# Calculated minimum direct gaps of crystals that contain lead

Calculations with LDA, run in Elk, supplied the minimum direct gaps of the 10 crystals that contain lead collected in the table below. The structures themselves were not optimized in this step but had already been relaxed with PBE. The mean atomic mass shown alongside follows from the formula alone and is not a calculated result.

```json
[
  {"crystal": "PbSe (rock salt)", "mean atomic mass (u)": 143.09, "minimum direct gap (eV)": 0.32},
  {"crystal": "PbS (rock salt)", "mean atomic mass (u)": 119.63, "minimum direct gap (eV)": 0.35},
  {"crystal": "CdPbSe2 (R-3m)", "mean atomic mass (u)": 119.39, "minimum direct gap (eV)": 0.61},
  {"crystal": "PbTe (rock salt)", "mean atomic mass (u)": 167.40, "minimum direct gap (eV)": 0.74},
  {"crystal": "CdPbS2 (R-3m)", "mean atomic mass (u)": 95.93, "minimum direct gap (eV)": 0.98},
  {"crystal": "Sc2HfPbO6 (P4/mmm)", "mean atomic mass (u)": 57.16, "minimum direct gap (eV)": 0.99},
  {"crystal": "ZrTiPb2O6 (P4/mmm)", "mean atomic mass (u)": 64.95, "minimum direct gap (eV)": 1.63},
  {"crystal": "SnPbO3 (cubic perovskite)", "mean atomic mass (u)": 74.78, "minimum direct gap (eV)": 1.83},
  {"crystal": "PbTiO3 (P4mm)", "mean atomic mass (u)": 60.61, "minimum direct gap (eV)": 2.80},
  {"crystal": "PbF2 (fluorite)", "mean atomic mass (u)": 81.73, "minimum direct gap (eV)": 4.41}
]
```

Of all the crystals listed, PbF2 has the largest minimum direct gap, namely 4.41 eV, and PbSe the smallest, namely 0.32 eV. As a rule, crystals with a higher mean atomic mass here have a smaller minimum direct gap, though the pattern is not without exceptions. PbF2 and Sc2HfPbO6 go against the tendency: PbF2 has the higher mean atomic mass of the two (81.73 u against 57.16 u), while its minimum direct gap is larger (4.41 eV against 0.99 eV). The same kind of departure appears for PbTe and PbS. Here PbTe is the crystal with the higher mean atomic mass, at 167.40 u rather than 119.63 u, but its minimum direct gap, 0.74 eV, is larger than the 0.35 eV of PbS. Going down the group for one element while the rest stays fixed gives an uneven path for the minimum direct gap: PbS 0.35 eV, PbSe 0.32 eV, PbTe 0.74 eV.